## Computed formation energy and density of crystals of space group Pmm2

Here we have 6 crystals of space group Pmm2. Their formation energy and density were computed with PBEsol, using VASP. The mean atomic mass simply comes from the formula and is not an output of the calculations.

| crystal | formation energy (eV/atom) | density (g/cm³) | mean atomic mass (u) |
|---|---|---|---|
| NiCu2Ag | 0.14 | 9.8 | 73.41 |
| In3Ag5Sn4 | 0.03 | 8.7 | 113.22 |
| Al2In4As3N3 | -0.15 | 5.6 | 65.00 |
| Mg3Zn5Te8 | -0.54 | 4.9 | 88.79 |
| MoTeO6 | -1.39 | 4.8 | 39.94 |
| Al3GaP4 | -0.24 | 2.9 | 34.32 |

As a rule, crystals with a higher density here also have a higher formation energy, though not every pair follows it. The tendency does not hold for Mg3Zn5Te8 compared with Al3GaP4. Although the density of Mg3Zn5Te8 is higher, at 4.9 g/cm³ against 2.9 g/cm³, its formation energy of -0.54 eV/atom is lower than the -0.24 eV/atom of Al3GaP4. Of all entries, NiCu2Ag has the highest formation energy, at 0.14 eV/atom, and MoTeO6 the lowest, at -1.39 eV/atom.